## Table of formation energy and density for crystals of two elements

Listed here are formation energy and density for 12 crystals of two elements. The values were obtained from calculations with PET-OMAD-S in UPET.

```
crystal	formation energy (eV/atom)	density (g/cm³)
Si4Ge (R-3m)	0.0068	2.998
AlN (zinc blende)	-1.4721	3.242
SiSn (Pmm2)	0.1336	4.568
SiSn3 (P3m1)	0.1086	5.205
Cd3P2 (Pn-3m)	0.1522	5.719
Si5Pb3 (Amm2)	0.3561	5.960
Mo5As4 (I4/m)	-0.2870	8.694
LiTl (CsCl type)	-0.2655	8.804
In5Ag9 (P3m1)	0.0668	9.422
In3Au (Fm-3m)	0.0006	9.855
Hf5Si3 (P6_3/mcm)	-0.8034	11.232
Ti2W3 (Fmmm)	0.0177	13.497
```

Within this set, the density and the formation energy vary without a clear connection. At the top of the range in density stands Ti2W3 with 13.497 g/cm³. At the bottom stands Si4Ge with 2.998 g/cm³.